# Crystals of space group P3m1 that contain nitrogen: formation energy, lattice parameter a and density

Using SevenNet-l3i5+D3(BJ) as implemented in SevenNet, the formation energy, lattice parameter a and density were calculated for 10 crystals of space group P3m1 that contain nitrogen. The results are shown below. Keep in mind that the mean atomic mass needs no calculation of this kind, since the formula alone fixes it.

| crystal | formation energy (eV/atom) | mean atomic mass (u) | a (Å) | density (g/cm³) |
|---|---|---|---|---|
| ScAl3N4 | -1.5264 | 22.7 | 3.20 | 3.32 |
| ScAlN2 | -1.5579 | 25.0 | 3.30 | 3.38 |
| YAlN2 | -1.3156 | 36.0 | 3.44 | 4.20 |
| AlCuNCl | -0.8122 | 35.0 | 3.20 | 4.25 |
| Sc2InN3 | -1.1467 | 41.1 | 3.48 | 4.62 |
| GaAlN2 | -1.0742 | 31.2 | 3.15 | 4.73 |
| InAlN2 | -0.6545 | 42.5 | 3.32 | 5.42 |
| ScIn3N4 | -0.4516 | 55.7 | 3.54 | 6.03 |
| Ga2InN3 | -0.3470 | 49.4 | 3.31 | 6.35 |
| GaInN2 | -0.2530 | 53.1 | 3.37 | 6.49 |

As a rule, the lattice parameter a and the mean atomic mass rise together here, although the rule need not hold for every pair. Check YAlN2 and Ga2InN3 for yourself. YAlN2 has the larger lattice parameter a (3.44 Å, against 3.31 Å for Ga2InN3), yet its mean atomic mass (36.0 u) is lower than that of Ga2InN3 (49.4 u). We see the same departure from the trend for Sc2InN3 and GaInN2. Although Sc2InN3 has a larger lattice parameter a than GaInN2 (3.48 Å versus 3.37 Å), its mean atomic mass (41.1 u) is lower than that of GaInN2 (53.1 u). In this set, no crystal has a lattice parameter a above that of ScIn3N4 (3.54 Å), and none has one below that of GaAlN2 (3.15 Å).